Ionisation energy, minimum direct gap and electron affinity across films that contain magnesium

I ran HSE06@PBE calculations in GPAW for 7 films that contain magnesium, and the table collects their ionisation energy, minimum direct gap and electron affinity. Before these calculations, the structures had been relaxed with r2SCAN.

| crystal | crystal structure | film | ionisation energy (eV) | minimum direct gap (eV) | electron affinity (eV) |
|---|---|---|---|---|---|
| MgHgSe2(11-20) | R3m | 10.7 Å | 6.209 | 1.91 | 4.304 |
| MgCdHgTe3(010) | Imm2 | 6.9 Å | 5.659 | 2.03 | 3.634 |
| MgCdTe2(11-20) | R3m | 11.4 Å | 5.946 | 2.47 | 3.475 |
| MgZn2Te3(100) | Imm2 | 8.7 Å | 5.895 | 2.87 | 3.026 |
| MgZn2O3(010) | Imm2 | 14.5 Å | 7.596 | 3.39 | 4.224 |
| MgZnSeS(11-20) | P3m1 | 8.0 Å | 6.803 | 3.63 | 3.174 |
| MgTe(10-10) | wurtzite | 4.0 Å | 6.322 | 3.67 | 2.650 |

- Crystals with a larger electron affinity mostly have a smaller minimum direct gap, though not in every case.
- One exception is MgZn2O3(010): its electron affinity is larger than that of MgCdTe2(11-20) (4.224 eV against 3.475 eV), yet its minimum direct gap is larger (3.39 eV against 2.47 eV).
- Mean electron affinity: 3.196 eV for the 4 crystals that contain tellurium, 3.901 eV for all others.
- The largest electron affinity in the table belongs to MgHgSe2(11-20) (4.304 eV), the smallest to MgTe(10-10) (2.650 eV).